## The work function, surface energy, mean nearest-neighbour distance and density of states near the Fermi level of films with (001) faces

The table lists the work function, surface energy, mean nearest-neighbour distance and density of states near the Fermi level of 19 films with (001) faces, all calculated with PBE in GPAW.

\begin{tabular}{lrrrrrr}
\hline
crystal & crystal structure & film & work function (eV) & surface energy (J/m²) & mean nearest-neighbour distance (Å) & DOS within 0.2 eV of the Fermi level (states/eV per atom) \\
\hline
CoB(001) & Pnma & 7.8 Å & 5.1 & 3.1 & 1.9114 & 0.79 \\
IrO2(001) & rutile & 8.0 Å & 5.0 & 2.5 & 1.9324 & 0.87 \\
WB(001) & Cmcm & 9.3 Å & 4.5 & 3.5 & 2.0655 & 0.60 \\
Ti2NbN3(001) & I4/mmm & 12.9 Å & 3.2 & 1.3 & 2.0916 & 0.49 \\
V4GaS8(001) & F-43m & 14.6 Å & 5.1 & 0.3 & 2.3071 & 0.32 \\
ZrC(001) & rock salt & 18.8 Å & 4.0 & 1.6 & 2.3117 & 0.14 \\
NbPS(001) & Immm & 18.0 Å & 5.1 & 1.2 & 2.4678 & 0.43 \\
Fe2Ni(001) & I4/mmm & 16.6 Å & 4.6 & 2.5 & 2.4974 & 0.89 \\
WMo(001) & P2\_1/m & 5.2 Å & 4.1 & 3.0 & 2.5315 & 1.06 \\
TiSi2(001) & Fddd & 6.4 Å & 3.8 & 1.9 & 2.5459 & 0.94 \\
Al2Ni(001) & Immm & 16.0 Å & 4.1 & 1.6 & 2.5591 & 0.48 \\
ScP(001) & rock salt & 13.3 Å & 4.4 & 0.7 & 2.6206 & 0.12 \\
Mo(001) & bcc & 4.7 Å & 4.0 & 3.4 & 2.6666 & 2.20 \\
NbW(001) & P2\_1/m & 10.6 Å & 3.7 & 2.8 & 2.6893 & 0.92 \\
TaAl12(001) & Im-3 & 11.5 Å & 4.1 & 1.1 & 2.7404 & 0.42 \\
MgZn(001) & C2/m & 4.6 Å & 3.7 & 0.8 & 2.7788 & 0.49 \\
Al2Ga(001) & C2/m & 9.4 Å & 4.0 & 0.6 & 2.8434 & 0.44 \\
ScAu2(001) & I4/mmm & 4.4 Å & 4.6 & 1.1 & 2.9342 & 0.78 \\
Te(001) & Pm-3m & 6.4 Å & 4.6 & 0.2 & 3.1555 & 0.78 \\
\hline
\end{tabular}

The surface energy ranges from 0.2 J/m² for Te(001) to 3.5 J/m² for WB(001). The surface energy and the density of states near the Fermi level tend to rise together: a higher surface energy usually comes with a higher density of states near the Fermi level. ZrC(001) and Te(001) go against the tendency. With 1.6 J/m² against 0.2 J/m², the surface energy of ZrC(001) is higher, while its density of states near the Fermi level, 0.14 states/eV per atom, is lower than that of Te(001), 0.78 states/eV per atom. Averaged over the 3 crystals that contain tungsten, the surface energy is 3.1 J/m². For the remaining crystals it is 1.5 J/m².